# Crystals of space group R3m: mean nearest-neighbour distances

The 15 crystals of space group R3m in this table are compared by mean nearest-neighbour distances. The calculations used MACE-MPA-0 and were run in MACE 0.3.16. Unlike the calculated properties, the mean atomic mass requires nothing beyond the formula.

```json
[
  {"crystal": "VBC2", "mean atomic mass (u)": 21.4, "mean nearest-neighbour distance (Å)": 1.741},
  {"crystal": "Sc4Al3N7", "mean atomic mass (u)": 25.6, "mean nearest-neighbour distance (Å)": 2.153},
  {"crystal": "AlGaCuO4", "mean atomic mass (u)": 32.0, "mean nearest-neighbour distance (Å)": 1.938},
  {"crystal": "Ti4C3", "mean atomic mass (u)": 32.5, "mean nearest-neighbour distance (Å)": 2.099},
  {"crystal": "ZnCuO2", "mean atomic mass (u)": 40.2, "mean nearest-neighbour distance (Å)": 1.981},
  {"crystal": "Fe2SbAsO6", "mean atomic mass (u)": 40.4, "mean nearest-neighbour distance (Å)": 1.921},
  {"crystal": "MgZn4S5", "mean atomic mass (u)": 44.6, "mean nearest-neighbour distance (Å)": 2.367},
  {"crystal": "AlInAsN", "mean atomic mass (u)": 57.7, "mean nearest-neighbour distance (Å)": 2.114},
  {"crystal": "TiTaSiC", "mean atomic mass (u)": 67.2, "mean nearest-neighbour distance (Å)": 2.282},
  {"crystal": "Cd5Se2S3", "mean atomic mass (u)": 81.6, "mean nearest-neighbour distance (Å)": 2.603},
  {"crystal": "KAgIBr", "mean atomic mass (u)": 88.4, "mean nearest-neighbour distance (Å)": 3.098},
  {"crystal": "SrZnTeSe", "mean atomic mass (u)": 89.9, "mean nearest-neighbour distance (Å)": 2.903},
  {"crystal": "MgHgSe2", "mean atomic mass (u)": 95.7, "mean nearest-neighbour distance (Å)": 2.633},
  {"crystal": "ScTaPd2Sn2", "mean atomic mass (u)": 112.7, "mean nearest-neighbour distance (Å)": 2.696},
  {"crystal": "Sn5Bi3", "mean atomic mass (u)": 152.6, "mean nearest-neighbour distance (Å)": 3.148}
]
```

Sorted by mean nearest-neighbour distance, the crystals fall roughly into the same order by mean atomic mass. A larger mean nearest-neighbour distance usually comes with a higher mean atomic mass. Sc4Al3N7 and Fe2SbAsO6 run against this tendency. Although the mean nearest-neighbour distance of Sc4Al3N7 is larger, 2.153 Å as against 1.921 Å, its mean atomic mass (25.6 u) is lower than that of Fe2SbAsO6 (40.4 u). No crystal in the table exceeds the mean nearest-neighbour distance of Sn5Bi3, which is 3.148 Å, and none falls below that of VBC2, which is 1.741 Å.